Computed surface energy and mean nearest-neighbour distance of selected films that contain sulfur

The table lists the surface energy and mean nearest-neighbour distance of 8 films that contain sulfur, calculated with SevenNet-0 in SevenNet.

| crystal | crystal structure | film | surface energy (J/m²) | mean nearest-neighbour distance (Å) |
|---|---|---|---|---|
| Cd5Te4S(11-20) | R3m | 4.5 Å | 0.118 | 2.69 |
| NiS(10-10) | NiAs type | 11.9 Å | 0.138 | 2.30 |
| NbVS4(100) | Cmmm | 12.3 Å | 0.199 | 2.36 |
| MgPbSeS(11-20) | P-6m2 | 9.9 Å | 0.309 | 2.67 |
| Zn2SeS(10-10) | P6_3mc | 10.3 Å | 0.426 | 2.33 |
| ZnS(10-10) | P6_3mc | 7.7 Å | 0.757 | 2.24 |
| TiS(11-20) | WC type | 9.8 Å | 1.041 | 2.43 |
| Hf2S(10-10) | P6_3/mmc | 8.8 Å | 1.502 | 2.61 |

Sorting by the mean nearest-neighbour distance gives no recognizable order in the surface energy. Hf2S(10-10) has the highest surface energy in the table (1.502 J/m²), and Cd5Te4S(11-20) has the lowest surface energy (0.118 J/m²).